Results for point defects in crystals that contain aluminium: maximum atomic spin moment and gap between filled and empty levels

The table below lists the maximum atomic spin moment and gap between filled and empty levels of 8 point defects in crystals that contain aluminium, calculated with PBE in SIESTA. Prior to these calculations, the structures had been relaxed with r2SCAN.

```
crystal	crystal structure	defect	max. spin moment of an atom (μB)	gap between filled and empty levels (eV)
Al5InN6	Cm	C-doped, cell of 36 atoms	0.4	0.119
ScAlN2	Cm	Ti-doped, cell of 24 atoms	0.5	0.141
AlN	wurtzite	N vacancy, cell of 35 atoms	0.3	0.000
AlGaTeS2	Imm2	Bi-doped, cell of 30 atoms	0.8	0.493
ScAlO3	Pnma	25% Hf	0.3	0.000
LuAl3O6	R3	Al vacancy (site 2 of 3), cell of 39 atoms	0.4	0.000
Sc2AlGaO6	Cm	25% Mg	0.6	0.102
CrAl3Cd2S8	R-3m	N interstitial, cell of 29 atoms	2.8	0.865
```

The data suggest that maximum atomic spin moment and gap between filled and empty levels are linked, in the sense that a larger gap between filled and empty levels is mostly found together with a larger maximum atomic spin moment. A counterexample is provided by Sc2AlGaO6 with 25% Mg and C-doped Al5InN6. The former has the larger maximum atomic spin moment, 0.6 μB as opposed to 0.4 μB, but the smaller gap between filled and empty levels, 0.102 eV as opposed to 0.119 eV. Taken as a group, the 3 crystals that contain oxygen have a mean gap between filled and empty levels of 0.034 eV, against 0.324 eV for the rest of the table.